# Table of band gap, surface energy, mean nearest-neighbour distance and work function for films that contain tellurium

The table below covers 19 films that contain tellurium. For each one it gives the band gap, surface energy, mean nearest-neighbour distance and work function as I computed them with PBEsol in VASP.

```
crystal,crystal structure,film,band gap (eV),surface energy (J/m²),mean nearest-neighbour distance (Å),work function (eV)
Pt2Te2SeS(11-20),P3m1,7.8 Å,0.00,1.005,2.468,5.055
NiTe2(10-10),CdI2 type,6.6 Å,0.00,0.522,2.493,4.961
PtTeSe(010),P2_1/m,5.9 Å,0.00,0.875,2.504,5.144
Li2GaPTe(110),P4/mmm,7.6 Å,0.00,0.423,2.523,4.526
PdTeSe(11-20),P3m1,7.8 Å,0.00,0.830,2.550,4.768
ZnCoTe2(10-10),P-3m1,3.6 Å,0.00,0.583,2.556,4.362
RhTe2(10-10),CdI2 type,6.8 Å,0.00,0.712,2.587,4.753
AlAuTe2(11-20),R3m,6.7 Å,0.00,0.184,2.607,4.797
PdPtTe4(010),C2/m,6.1 Å,0.00,0.753,2.617,4.934
CuTe(110),rock salt,5.7 Å,0.00,0.715,2.629,4.724
TlMo3Te3(0001),P6_3/m,6.8 Å,0.00,0.891,2.761,4.324
ZrGeTe(100),P4/nmm,15.5 Å,0.00,1.346,2.808,4.194
AgSbTe2(11-20),R-3m,8.6 Å,0.00,0.431,2.822,4.388
GeBiTe2(110),P2/m,9.2 Å,0.00,0.237,2.888,4.147
Sn2Sb2Te5(010),Cm,9.3 Å,0.00,0.280,2.939,4.514
Pb2TeSe(11-20),R-3m,6.8 Å,0.00,0.548,3.027,4.391
LaSbTe(100),P4/nmm,6.5 Å,0.00,0.998,3.113,4.301
LaTe(110),rock salt,6.8 Å,0.00,0.793,3.119,2.748
EuTe(001),rock salt,12.7 Å,0.00,0.411,3.153,3.113
```

As a rough trend, the entries with a larger mean nearest-neighbour distance have a smaller work function. One case that doesn't fit is PdPtTe4(010) compared with Li2GaPTe(110). The mean nearest-neighbour distance of PdPtTe4(010) is 2.617 Å and that of Li2GaPTe(110) is 2.523 Å, but the work function of PdPtTe4(010) (4.934 eV) is larger than the 4.526 eV of Li2GaPTe(110). I also see this with CuTe(110) compared to ZnCoTe2(10-10). The mean nearest-neighbour distance of CuTe(110) is larger, 2.629 Å against 2.556 Å, while its work function is larger, 4.724 eV against 4.362 eV.